The table below lists the bulk modulus and elastic constant C33 of 12 crystals that contain tin. All values were calculated with SevenNet-l3i5 in SevenNet 0.13.0. These results do not establish that every crystal listed can be made. Some exist only as computed structures.

| crystal | structure | bulk modulus (GPa) | C33 (GPa) |
|---|---|---|---|
| V2SnC | P6_3/mmc | 156.6 | 204.8 |
| SiGeSn2 | P-4m2 | 55.4 | 80.5 |
| SiGeSn2O6 | R3 | 34.9 | 16.4 |
| GeSnPbC | P3m1 | 50.4 | 76.5 |
| MgSnO3 | R32 | 143.7 | 241.2 |
| Cu2SiSnO4 | P-3m1 | 143.4 | 377.8 |
| InNi3Sn2 | P6/mmm | 110.1 | 197.7 |
| ZnCdSn2O4 | P4/mmm | 129.6 | 193.7 |
| Al2SnPbO6 | P-3m1 | 126.9 | 219.9 |
| CaZrCu2Sn2 | R3m | 66.8 | 88.9 |
| Ba3HfSn2O9 | P4/mmm | 145.6 | 277.8 |
| Si5SnPbC5 | P3m1 | 122.2 | 206.7 |

Crystals with a higher elastic constant C33 mostly have a higher bulk modulus as well, though this is a tendency and not a strict rule. The trend does not hold for Cu2SiSnO4 and V2SnC. The elastic constant C33 is 377.8 GPa for Cu2SiSnO4 and 204.8 GPa for V2SnC, while the bulk modulus is 143.4 GPa and 156.6 GPa respectively, so the bulk modulus of Cu2SiSnO4 is lower. V2SnC has the highest bulk modulus in the table (156.6 GPa), and SiGeSn2O6 the lowest (34.9 GPa). Averaged over the 3 crystals that contain germanium, the bulk modulus is 46.9 GPa. For the remaining crystals the mean is 127.2 GPa.